Crystals that contain zinc: calculated bulk modulus, mean nearest-neighbour distance, Young's modulus and transverse speed of sound

Calculated values of the bulk modulus, mean nearest-neighbour distance, Young's modulus and transverse speed of sound are presented for 10 crystals that contain zinc. The calculations were carried out with UPET 0.3.1 at the PET-MAD-S 1.6 level.

```
crystal              bulk modulus (GPa)  mean nearest-neighbour distance (Å)  Young's modulus (GPa)  transverse speed of sound (km/s)
ZnSiN2 (R3m)                        186                               1.7761                  250.7                              4.52
MgZn2CdS4 (P-42m)                    67                               2.3849                   66.3                              2.56
Zn2AlAgSe2S2 (Fmm2)                  63                               2.3564                   63.8                              2.28
ZnSnSbAs (P-4)                       51                               2.5776                   70.6                              2.23
ZnBePb2As4 (Ama2)                    56                               2.4084                   81.7                              2.23
NaY2Zn8In (Pmm2)                     62                               2.6925                   72.2                              2.11
ZnH8Br2N4 (C2/m)                     24                               1.3002                   33.6                              2.08
ZnSn3Te4 (Pm-3m)                     41                               3.1165                   58.9                              1.91
ZnHg2Te3 (Cc)                        42                               2.7108                   42.8                              1.50
ZnHg4Se5 (R3m)                       48                               2.6086                   41.0                              1.43
```

In broad terms, the bulk modulus tends to be higher where the transverse speed of sound is higher. ZnH8Br2N4 and ZnHg4Se5 run counter to this tendency. The transverse speed of sound of ZnH8Br2N4 (2.08 km/s) exceeds that of ZnHg4Se5 (1.43 km/s), whereas the bulk modulus of ZnH8Br2N4 (24 GPa) is lower than that of ZnHg4Se5 (48 GPa). Of the crystals considered, ZnSiN2 has the highest bulk modulus, at 186 GPa, whereas ZnH8Br2N4 has the lowest, at 24 GPa.